**Minimum optical phonon frequency, elastic constant C11 and volume per atom calculated for crystals that contain sulfur**

We report here the minimum optical phonon frequency, elastic constant C11 and volume per atom of 14 crystals that contain sulfur, as calculated at the MACE-MPA-0 level in MACE. Mean atomic masses were computed from the chemical formulae and do not depend on the calculations.

\begin{tabular}{lrrrrr}
\hline
crystal & structure & mean atomic mass (u) & min. optical phonon at Γ (cm⁻¹) & C11 (GPa) & volume per atom (Å³) \\
\hline
Ag2WSnS6 & R3 & 71.06 & 29 & 40 & 21.284 \\
SnPb4Te3S2 & R-3m & 139.44 & -60 & 70 & 31.452 \\
Zn3PbS4 & R3m & 66.45 & 14 & 71 & 23.228 \\
ZnHg4S5 & R3m & 102.80 & 21 & 75 & 25.699 \\
Mg2HgS3 & P6\_3mc & 57.56 & 21 & 79 & 24.539 \\
Cd4SnTeS4 & R3m & 82.42 & 33 & 81 & 23.055 \\
ScAuS2 & R-3m & 76.51 & 85 & 81 & 23.020 \\
ZnHgS2 & P3m1 & 82.52 & 46 & 82 & 23.398 \\
Zr3HfS8 & P4/mmm & 59.05 & -111 & 120 & 20.399 \\
Zr2HfS6 & I4/mmm & 61.48 & 37 & 120 & 20.375 \\
Fe3Ru3S8 & R-3m & 51.94 & -165 & 132 & 15.753 \\
FeNi4CuS8 & F-43m & 43.62 & 114 & 179 & 15.170 \\
CaOsS3 & I4/mcm & 65.30 & -121 & 190 & 18.983 \\
Zr2HfS6 & P-3m1 & 61.48 & 42 & 272 & 18.425 \\
\hline
\end{tabular}

Values of the elastic constant C11 range from 40 GPa for Ag2WSnS6 to 272 GPa for Zr2HfS6 (P-3m1). A higher elastic constant C11 is, on the whole, accompanied by a smaller volume per atom. The comparison of Mg2HgS3 with Ag2WSnS6 runs counter to this trend. Although Mg2HgS3 has the higher elastic constant C11 of the two (79 GPa against 40 GPa), its volume per atom is larger (24.539 Å³ against 21.284 Å³). Of the crystals in the table, 3 contain zirconium. Their mean elastic constant C11 is 171 GPa, whereas the remaining crystals average 98 GPa.

Negative entries in the table denote imaginary phonon frequencies, which indicate that the structure is not stable in this form. It should be borne in mind that some of these crystals are purely hypothetical, and calculations of this type do not reveal which of them can be made.